Results for crystals that contain chlorine: mean nearest-neighbour distance and band gap

For 20 crystals that contain chlorine, the table gives the mean nearest-neighbour distance and band gap as we calculate them with PBEsol, using the unnamed plane-wave code. Band gaps from PBEsol are usually smaller than measured ones.

\begin{tabular}{lrrr}
\hline
crystal & structure & mean nearest-neighbour distance (Å) & band gap (eV) \\
\hline
Na2ClF & P4/mmm & 2.607 & 5.2 \\
BaCl2 & Pnma & 3.080 & 4.9 \\
Ca4Cl5F3 & Pm & 2.491 & 4.8 \\
CaCl2 & fluorite & 2.869 & 4.7 \\
K4I3Cl & Im-3m & 3.580 & 3.5 \\
CsTlSnCl6 & F-43m & 2.698 & 2.4 \\
Cs6Br3ClO & R-3c & 3.104 & 2.1 \\
KAg2Cl3 & Immm & 2.702 & 1.5 \\
AuCl & I4\_1/amd & 2.289 & 1.4 \\
Ag10P2S8ICl3 & Cm & 2.336 & 1.2 \\
Li2NiCl4 & Cmmm & 2.413 & 1.0 \\
Ag10P2S8I3Cl & Cm & 2.365 & 1.0 \\
In4I2BrCl & Cm & 3.062 & 0.9 \\
Bi2SeCl2O & P-4m2 & 2.828 & 0.8 \\
In2SbCl & Pmn2\_1 & 2.703 & 0.2 \\
Cs2InCuCl6 & Fm-3m & 2.709 & 0.0 \\
Cs2AuAsCl6 & P4/mmm & 2.716 & 0.0 \\
In2NiCl4 & I4/mmm & 2.524 & 0.0 \\
Cs2WCl6 & Fm-3m & 2.636 & 0.0 \\
LiTaNCl & P-6m2 & 2.225 & 0.0 \\
\hline
\end{tabular}

The mean nearest-neighbour distance does not follow the band gap in any clear way in this set. The mean nearest-neighbour distance is largest for K4I3Cl, at 3.580 Å, and smallest for LiTaNCl, at 2.225 Å.